### Crystals of space group Immm with their calculated band gaps

Below are 11 crystals of space group Immm with their band gaps. The values come from PBEsol calculations run in GPAW. Before these calculations, the structures had been relaxed with PBE. The mean atomic mass is taken from the formula of each crystal. It is not a result of the calculations.

| crystal | band gap (eV) | mean atomic mass (u) |
|---|---|---|
| VPt2 | 0.0 | 147.0 |
| TiSi3O8 | 1.7 | 21.7 |
| TiGe3O8 | 1.5 | 32.8 |
| Y3Ga9Pt2 | 0.0 | 91.7 |
| ZrNbGe2 | 0.0 | 82.3 |
| Hf2SnO6 | 1.8 | 63.5 |
| TiSn3O8 | 1.6 | 44.3 |
| Al2InN3 | 2.3 | 35.1 |
| Sc2InN3 | 1.1 | 41.1 |
| Pt2Os | 0.0 | 193.5 |
| VNi2 | 0.0 | 56.1 |

- The mean atomic mass mostly runs against the band gap. A larger band gap usually comes with a lower mean atomic mass.
- Not every crystal fits. Hf2SnO6 has the larger band gap (1.8 eV, against 1.5 eV for TiGe3O8) but the higher mean atomic mass (63.5 u, against 32.8 u).
- Splitting the table helps here. The 3 crystals that contain platinum have a mean band gap of 0.0 eV, the others one of 1.2 eV.

Band gaps from PBEsol usually fall short of measured values.